The minimum direct gap, electron affinity and surface energy of films that contain silver from calculation

For each of 13 films that contain silver, we calculated the minimum direct gap, electron affinity and surface energy with PBE, using GPAW, and the results are collected in the table below.

| crystal | crystal structure | film | minimum direct gap (eV) | electron affinity (eV) | surface energy (J/m²) |
|---|---|---|---|---|---|
| Al2CuAgO4(11-20) | P-6m2 | 4.4 Å | 0.97 | 3.630 | 1.288 |
| AlAgTeSe(010) | Cc | 13.2 Å | 1.53 | 3.960 | 0.250 |
| AgSbTe2(11-20) | R-3m | 4.4 Å | 0.91 | 3.601 | 0.163 |
| Ag2O(111) | Pn-3m | 5.6 Å | 0.69 | 4.723 | 0.495 |
| YAgF4(11-20) | R-3m | 6.0 Å | 2.56 | 4.202 | 0.316 |
| Ag2S(010) | Cmcm | 3.7 Å | 2.25 | 3.642 | 0.082 |
| AlAgSeS(010) | Cc | 8.3 Å | 1.89 | 3.973 | 0.352 |
| Cs2GaAgCl6(11-20) | P-3m1 | 7.4 Å | 2.51 | 3.106 | 0.104 |
| Cu3AgO2(0001) | R-3m | 12.3 Å | 0.90 | 4.491 | 0.193 |
| Ag2GeS3(010) | Cmc2_1 | 10.6 Å | 0.94 | 4.690 | 0.202 |
| BaAg2SnSe4(001) | I222 | 12.9 Å | 0.61 | 4.215 | 0.202 |
| ZnAg2SiSe4(100) | I-4 | 9.0 Å | 1.54 | 4.316 | 0.360 |
| Ba2AgAuBi2(11-20) | P-6m2 | 5.0 Å | 0.72 | 2.860 | 0.494 |

If you compare the surface energy with the minimum direct gap crystal by crystal, no clear trend appears. The 3 crystals that contain oxygen have a mean surface energy of 0.659 J/m², while the rest average 0.253 J/m². At one end of the range is Al2CuAgO4(11-20), whose surface energy is highest in the table at 1.288 J/m², and at the other end is Ag2S(010), whose surface energy is lowest, at 0.082 J/m².